Crystals of space group R3m: density and volume per atom

Calculated with r2SCAN in the unnamed code, the density and volume per atom of 9 crystals of space group R3m are listed here. Mean atomic masses come from the formulas, not from the calculations.

```
crystal   density (g/cm³)  mean atomic mass (u)  volume per atom (Å³)
Si3Ge                 3.1                  39.2                  20.7
BeSiSb2               4.7                  70.2                  24.6
SnC3                  5.8                  38.7                  11.0
SiC                   3.2                  20.0                  10.3
SiGe3                 4.6                  61.5                  22.0
BN                    2.2                  12.4                   9.3
CdHgS2                6.1                  94.3                  25.7
CsMgBiO3              4.9                  69.0                  23.4
ZnS                   4.1                  48.7                  19.6
```

- Broadly, volume per atom rises with mean atomic mass.
- ZnS and Si3Ge go against this tendency. The mean atomic mass of ZnS is 48.7 u and that of Si3Ge is 39.2 u, but the volume per atom of ZnS, 19.6 Å³, is smaller than that of Si3Ge, 20.7 Å³.
- The mean atomic mass hardly separates Si3Ge (39.2 u) from SnC3 (38.7 u). Their volumes per atom, 20.7 Å³ and 11.0 Å³, are clearly apart.